Crystals of space group F-43m that contain lead: bulk modulus, maximum zone-centre phonon frequency without LO shift and minimum optical phonon frequency

This page collects calculated bulk modulus, maximum zone-centre phonon frequency without LO shift and minimum optical phonon frequency for 10 crystals of space group F-43m that contain lead. The calculations used MACE-MPA-0 in MACE 0.3.16.

| crystal | bulk modulus (GPa) | max. phonon at Γ, no LO shift (cm⁻¹) | min. optical phonon at Γ (cm⁻¹) |
|---|---|---|---|
| SrNbCrPbO6 | 162.0 | 786.6 | -121.97 |
| MgAl4PbO8 | 159.5 | 781.0 | 138.53 |
| LaNbAlPbO6 | 190.7 | 732.8 | -142.17 |
| BaSrTiPbO6 | 134.8 | 719.3 | -127.04 |
| Mg4SiPbO8 | 143.1 | 713.5 | 130.09 |
| TiNi4PbO8 | 134.5 | 671.4 | 108.26 |
| BaPbSO6 | 31.8 | 644.9 | 34.57 |
| CrCoCuPb | 107.0 | 174.3 | 113.64 |
| MnCoCuPb | 122.3 | 166.5 | 113.46 |
| MnAgPtPb | 95.7 | 131.2 | 68.81 |

Crystals with a higher bulk modulus mostly have a higher maximum zone-centre phonon frequency without LO shift as well. The tendency does not hold for MnCoCuPb compared with BaPbSO6. MnCoCuPb has the higher bulk modulus, 122.3 GPa against 31.8 GPa. Its maximum zone-centre phonon frequency without LO shift of 166.5 cm⁻¹ is still lower than the 644.9 cm⁻¹ of BaPbSO6. Of all entries, LaNbAlPbO6 has the highest bulk modulus, 190.7 GPa. BaPbSO6 has the lowest one, 31.8 GPa.

The table follows the usual convention of writing imaginary phonon frequencies as negative values. A structure with such a frequency is not stable in this form. Some of these crystals exist only on paper. Calculations of this kind do not tell us which ones can be made.